**Maximum atomic spin moment and band gap on the k-point mesh, calculated for crystals that contain titanium**

For 16 crystals that contain titanium, maximum atomic spin moment and band gap on the k-point mesh were calculated with r2SCAN in VASP 6.6.1, and the table gives the results. The crystal structures were relaxed beforehand with PBE+U. Zero stands for any gap under 0.1 eV. Mean atomic masses come from the formulas, not from the calculations.

<table>
<tr><th>crystal</th><th>mean atomic mass (u)</th><th>max. spin moment of an atom (μB)</th><th>gap on the k-point mesh (eV)</th></tr>
<tr><td>Ba6TiV5O18 (P1)</td><td>47.2</td><td>1.70</td><td>0.00</td></tr>
<tr><td>TiZnCoO4 (P4_122)</td><td>33.7</td><td>2.66</td><td>1.40</td></tr>
<tr><td>Rb3Ti7VO17 (Cm)</td><td>32.7</td><td>1.78</td><td>0.64</td></tr>
<tr><td>Ti2Mn3CoO8 (I2_12_12_1)</td><td>32.0</td><td>4.49</td><td>0.72</td></tr>
<tr><td>TiVMn4O8 (P1)</td><td>31.9</td><td>4.50</td><td>0.11</td></tr>
<tr><td>TiNi4SiO8 (F-43m)</td><td>31.3</td><td>1.67</td><td>2.28</td></tr>
<tr><td>TiNi2O5 (C2/c)</td><td>30.7</td><td>1.02</td><td>0.00</td></tr>
<tr><td>CaTi4Ni3O12 (Im-3)</td><td>30.0</td><td>1.66</td><td>1.26</td></tr>
<tr><td>Ti2V4O9 (P-3c1)</td><td>29.6</td><td>2.32</td><td>0.52</td></tr>
<tr><td>Ti2Mn4O9F2 (C2/m)</td><td>29.3</td><td>3.83</td><td>0.00</td></tr>
<tr><td>Na2Ti4Cr2O13 (C2/m)</td><td>26.2</td><td>2.17</td><td>0.00</td></tr>
<tr><td>Li2TiCo2O5 (C2)</td><td>26.0</td><td>2.65</td><td>0.99</td></tr>
<tr><td>Li5Ti2Ni5O12 (C2)</td><td>25.7</td><td>1.62</td><td>0.56</td></tr>
<tr><td>LiTiMnO4 (C2/c)</td><td>24.8</td><td>3.69</td><td>1.01</td></tr>
<tr><td>Li4Ti5Fe3O16 (Cm)</td><td>24.7</td><td>4.07</td><td>0.00</td></tr>
<tr><td>Li4TiCrO6 (C2)</td><td>18.6</td><td>2.00</td><td>0.41</td></tr>
</table>

The table shows no clear tendency connecting band gap on the k-point mesh with mean atomic mass.